## Minimum direct gaps for a set of crystals of space group R-3m

For 14 crystals of space group R-3m, we calculated the minimum direct gaps with HSE06 in VASP 6.6.1, and the results are collected in the table below. Prior to these calculations, all structures were relaxed with r2SCAN. From the formula alone, the mean atomic mass is fixed, so it is not a computed result.

```
crystal,mean atomic mass (u),minimum direct gap (eV)
CuRhO2,49.61,2.997
CsYSe2,94.94,3.460
Cs2ZrZn3F12,43.40,6.001
SrCaTe2,95.72,3.385
Cs2LiScCl6,53.04,5.431
HfSnO4,60.20,4.367
ScAlCO,24.99,2.412
HfTi3O8,37.51,3.107
Cs2LiLuCl6,66.04,6.810
Mg2TeSe,63.80,2.078
B,10.81,2.502
Sr2TeSe,95.45,3.251
YScN2,40.47,1.703
MgPb3S4,96.77,1.221
```

No clear relation between mean atomic mass and minimum direct gap is apparent in this table. Separating the 4 crystals that contain caesium from the rest gives mean minimum direct gaps of 5.425 eV and 2.702 eV, respectively. The minimum direct gap ranges from 1.221 eV for MgPb3S4 to 6.810 eV for Cs2LiLuCl6. It should be kept in mind that calculations of this kind say nothing about whether all of these crystals can be made. Several exist only on paper.